Using GPAW with PBE0@PBE, the band gaps were calculated for 13 crystals that contain selenium, and the results are gathered in the table. All calculations start from structures that had already been relaxed with rev-vdW-DF2. The mean atomic mass is included for reference. It follows from the formula and is not an outcome of the calculations.

```
crystal           mean atomic mass (u)  band gap (eV)
WSe2 (R3m)                       113.9          2.078
W3MoSe8 (Pmm2)                   106.6          2.021
Ge2SeS (Pmn2_1)                   64.1          2.005
GaSe (R3m)                        74.3          1.899
Pb4Se3S (Pmm2)                   137.2          1.839
Mo4Te2SeS5 (Cm)                   73.2          1.824
Mo2Te3Se (P3m1)                  108.9          1.631
Ge7SnSe6S2 (Pm)                   72.8          1.626
PtSn3Se8 (C2/m)                   98.6          1.538
Mo4Te7Se (P3m1)                  113.0          1.516
PdPtSe4 (P2_1/c)                 102.9          1.376
GeSnTeSe (Pm)                     99.5          1.251
MoTeSe (P3m1)                    100.8          1.246
```

For these crystals, the mean atomic mass and the band gap appear to vary independently of each other. The band gap spans from 1.246 eV for MoTeSe up to 2.078 eV for WSe2. WSe2 and Mo4Te7Se have nearly the same mean atomic mass (113.9 u and 113.0 u), yet their band gap values differ clearly, at 2.078 eV and 1.516 eV.